Computed maximum gap near the Fermi level and distance to the site's neighbours across bismuth-doped crystals

Below you'll find maximum gap near the Fermi level and distance to the site's neighbours of 14 bismuth-doped crystals, as calculated with PBE+D3(BJ) in VASP 6.6.1.

| crystal | crystal structure | defect | max. gap near the Fermi level (eV) | mean distance to neighbours (Å) |
|---|---|---|---|---|
| PtSnS4 | P3m1 | Bi-doped, cell of 36 atoms | 0.40 | 2.707 |
| InS | R3m | Bi-doped, cell of 28 atoms | 0.30 | 2.838 |
| WMoSe2S2 | P-6m2 | Bi-doped, cell of 24 atoms | 0.39 | 2.642 |
| W3MoTe8 | Pmm2 | Bi-doped, cell of 24 atoms | 0.50 | 2.859 |
| WMo3Se7S | P3m1 | Bi-doped, cell of 36 atoms | 0.27 | 2.882 |
| CdH2O2 | P-3m1 | Bi-doped, cell of 45 atoms | 1.79 | 2.392 |
| MgAl2Se2S2 | R-3m | Bi-doped, −2.4% biaxial strain in the (0001) plane, cell of 28 atoms | 1.42 | 2.733 |
| ZnSnSe2 | R3m | Bi-doped, cell of 28 atoms | 0.32 | 2.946 |
| W4TeSe7 | P3m1 | Bi-doped, cell of 36 atoms | 0.37 | 2.875 |
| WMoTe2S2 | P3m1 | Bi-doped, cell of 24 atoms | 0.32 | 2.865 |
| SnS2 | CdI2 type | Bi-doped, −2.4% biaxial strain in the (0001) plane, cell of 27 atoms | 0.74 | 2.679 |
| Sn3Se4S2 | P3m1 | Bi-doped, cell of 36 atoms | 0.32 | 2.786 |
| ZrPtS4 | P3m1 | Bi-doped, cell of 24 atoms | 0.70 | 2.702 |
| Sb2S3 | R-3m | Bi-doped, +1.5% biaxial strain in the (0001) plane, cell of 35 atoms | 0.35 | 3.015 |

Crystals with a larger distance to the site's neighbours mostly have a smaller maximum gap near the Fermi level, though not in every case. Bi-doped MgAl2Se2S2 goes against this: its distance to the site's neighbours is larger than that of Bi-doped WMoSe2S2 (2.733 Å against 2.642 Å), yet its maximum gap near the Fermi level is larger, 1.42 eV against 0.39 eV. Bi-doped Sb2S3 has the largest distance to the site's neighbours here (3.015 Å), and Bi-doped CdH2O2 the smallest (2.392 Å).